For each of 12 crystals with the half-Heusler structure, the table gives Fermi velocity and volume per atom. These are r2SCAN results obtained with the unnamed plane-wave code.

| crystal | mean Fermi velocity (×10⁵ m/s) | volume per atom (Å³) |
|---|---|---|
| YHF | 4.60 | 13.1 |
| PtIrSi | 11.04 | 14.9 |
| GaNiAs | 6.96 | 15.3 |
| NiGeAs | 6.52 | 16.0 |
| PaSO | 1.68 | 18.2 |
| ZrRuSi | 2.96 | 18.3 |
| PdGeAs | 7.35 | 18.6 |
| PtGeAs | 8.04 | 18.6 |
| MnCuSb | 6.31 | 18.8 |
| HoNiSb | 0.80 | 21.2 |
| LiAuSb | 8.39 | 21.6 |
| MgAgSn | 10.21 | 22.7 |

In this table, Fermi velocity does not follow volume per atom in any clear way. Volume per atom ranges from 13.1 Å³ for YHF to 22.7 Å³ for MgAgSn.